For this part of the work we calculated the mean nearest-neighbour distance, electron affinity and surface energy of 18 films with (110) faces, using r2SCAN as implemented in GPAW 26.7.0, and the results are collected in the table below.

| crystal | crystal structure | film | mean nearest-neighbour distance (Å) | electron affinity (eV) | surface energy (J/m²) |
|---|---|---|---|---|---|
| BN(110) | zinc blende | 7.7 Å | 1.509 | 3.8 | 2.97 |
| SrC2(110) | I4/mmm | 11.6 Å | 1.762 | 2.8 | 0.41 |
| Rb2SiF6(110) | Fm-3m | 9.2 Å | 1.968 | 0.9 | 0.21 |
| HfO2(110) | P4_2/mnm | 6.9 Å | 1.990 | 3.3 | 1.02 |
| BAs(110) | zinc blende | 8.4 Å | 2.035 | 4.7 | 1.61 |
| BeS(110) | zinc blende | 5.2 Å | 2.048 | 4.0 | 0.75 |
| BSb(110) | zinc blende | 3.7 Å | 2.182 | 4.1 | 1.01 |
| CdGeP2(110) | I-42d | 4.0 Å | 2.307 | 4.4 | 0.61 |
| AlP(110) | zinc blende | 17.4 Å | 2.353 | 4.4 | 1.04 |
| Li2S(110) | antifluorite | 10.1 Å | 2.425 | 1.7 | 0.59 |
| AlAs(110) | zinc blende | 6.1 Å | 2.438 | 5.0 | 0.91 |
| Li2Se(110) | antifluorite | 8.5 Å | 2.535 | 1.8 | 0.49 |
| LiMgAs(110) | half-Heusler | 8.8 Å | 2.610 | 2.7 | 0.74 |
| NaBr(110) | rock salt | 4.2 Å | 2.802 | 1.8 | 0.28 |
| SrMgSe2(110) | P4/mmm | 11.8 Å | 2.806 | 2.9 | 0.24 |
| CaSe(110) | rock salt | 10.4 Å | 2.901 | 2.3 | 0.91 |
| LiI(110) | rock salt | 6.4 Å | 2.922 | 2.0 | 0.26 |
| RbBr(110) | rock salt | 9.9 Å | 3.374 | 1.2 | 0.23 |

On the whole, crystals with a higher surface energy also tend to have a larger electron affinity, although the trend is not without exceptions. The comparison between BN(110) and AlAs(110) runs the other way. Although the surface energy of BN(110) is higher, at 2.97 J/m² against 0.91 J/m², its electron affinity is smaller, at 3.8 eV against 5.0 eV. The 3 crystals that contain boron have a mean electron affinity of 4.2 eV, against 2.7 eV for the remaining ones.